### Calculated maximum atomic spin moment and gap between filled and empty levels of manganese-doped crystals

The following table contains 18 manganese-doped crystals. For each, the maximum atomic spin moment and gap between filled and empty levels were computed with PBEsol in VASP.

```
crystal    crystal structure                                                               defect  max. spin moment of an atom (μB)  gap between filled and empty levels (eV)
FeSi                   P2_13                                           Mn-doped, cell of 32 atoms                              0.65                                     0.000
ZnCo2S4               spinel                                           Mn-doped, cell of 28 atoms                              2.07                                     0.000
Si2N2O                Cmc2_1                                           Mn-doped, cell of 40 atoms                              2.54                                     0.357
SiGe5                 C222_1                                           Mn-doped, cell of 24 atoms                              3.13                                     0.000
CrFeO3                   R32                                           Mn-doped, cell of 40 atoms                              3.54                                     0.000
AlBO3                   R-3c                                           Mn-doped, cell of 40 atoms                              3.63                                     0.000
Na3AuS2                 R-3c                                           Mn-doped, cell of 24 atoms                              3.67                                     0.794
GaCuSe2                I-42d  Mn-doped, −1.6% biaxial strain in the (001) plane, cell of 32 atoms                              3.70                                     0.000
AlCuO2                  R-3m                                           Mn-doped, cell of 28 atoms                              3.71                                     0.141
AlGaCu2O4              P-3m1                                           Mn-doped, cell of 32 atoms                              3.73                                     0.025
NaGaS2                 I-42d                                           Mn-doped, cell of 32 atoms                              3.84                                     0.000
ZnTe                wurtzite                                           Mn-doped, cell of 36 atoms                              4.12                                     1.086
CdTe             zinc blende                                           Mn-doped, cell of 32 atoms                              4.15                                     0.576
MgZn2CdO4               Amm2                                           Mn-doped, cell of 32 atoms                              4.18                                     0.000
Mg2PN3                Cmc2_1                                           Mn-doped, cell of 48 atoms                              4.18                                     1.704
MgZn4CdO6               Pmm2                                           Mn-doped, cell of 24 atoms                              4.20                                     0.000
ZnO                 wurtzite                                           Mn-doped, cell of 36 atoms                              4.25                                     0.000
Cd2TeS                  P3m1   Mn-doped, +3% biaxial strain in the (0001) plane, cell of 36 atoms                              4.26                                     0.143
```

The largest maximum atomic spin moment in the table belongs to Mn-doped Cd2TeS (4.26 μB), the smallest to Mn-doped FeSi (0.65 μB). No clear relation between the maximum atomic spin moment and the gap between filled and empty levels can be seen in this table. Mn-doped ZnTe and Mn-doped MgZn4CdO6 differ little in maximum atomic spin moment, with 4.12 μB and 4.20 μB respectively, but considerably in gap between filled and empty levels, with 1.086 eV and 0.000 eV. Among the crystals in the table, 3 contain silicon. Their mean maximum atomic spin moment is 2.11 μB, while that of the rest is 3.82 μB.